Calculated formation energy, bulk modulus and volume per atom for crystals that contain gold

The table lists formation energy, bulk modulus and volume per atom for 11 crystals that contain gold, calculated with MACE-MPA-0 in MACE.

<table>
<tr><th>crystal</th><th>formation energy (eV/atom)</th><th>bulk modulus (GPa)</th><th>volume per atom (Å³)</th></tr>
<tr><td>AgAuSb3 (C2)</td><td>0.047</td><td>60.2</td><td>25.577</td></tr>
<tr><td>In2Ag8AuSb (Amm2)</td><td>-0.011</td><td>70.2</td><td>19.577</td></tr>
<tr><td>AgAuPb4 (I422)</td><td>-0.035</td><td>45.7</td><td>26.880</td></tr>
<tr><td>Al2AuBi2 (C2/c)</td><td>-0.048</td><td>54.7</td><td>24.517</td></tr>
<tr><td>Ag2AuSn (Amm2)</td><td>-0.054</td><td>70.5</td><td>19.553</td></tr>
<tr><td>In4CuAu (I422)</td><td>-0.083</td><td>60.4</td><td>21.716</td></tr>
<tr><td>In3Au2PdSn6 (Cm)</td><td>-0.097</td><td>46.3</td><td>26.420</td></tr>
<tr><td>Cu3Au3Sn5Sb (P3m1)</td><td>-0.102</td><td>68.9</td><td>21.747</td></tr>
<tr><td>Zn2AgAu (P4/mmm)</td><td>-0.136</td><td>95.3</td><td>16.080</td></tr>
<tr><td>InAu2Sb (Pmmn)</td><td>-0.147</td><td>74.8</td><td>23.814</td></tr>
<tr><td>MgAu (CsCl type)</td><td>-0.605</td><td>74.8</td><td>17.993</td></tr>
</table>

Of all the entries, Zn2AgAu reaches the highest bulk modulus and AgAuPb4 the lowest, with 95.3 GPa and 45.7 GPa respectively. As a rule, though not without exceptions, the bulk modulus is lower for crystals whose volume per atom is larger. A departure from this pattern is seen for InAu2Sb and In2Ag8AuSb. Their volumes per atom are 23.814 Å³ and 19.577 Å³, so InAu2Sb has the larger volume per atom, but the bulk moduli are 74.8 GPa and 70.2 GPa, so the bulk modulus of InAu2Sb is higher.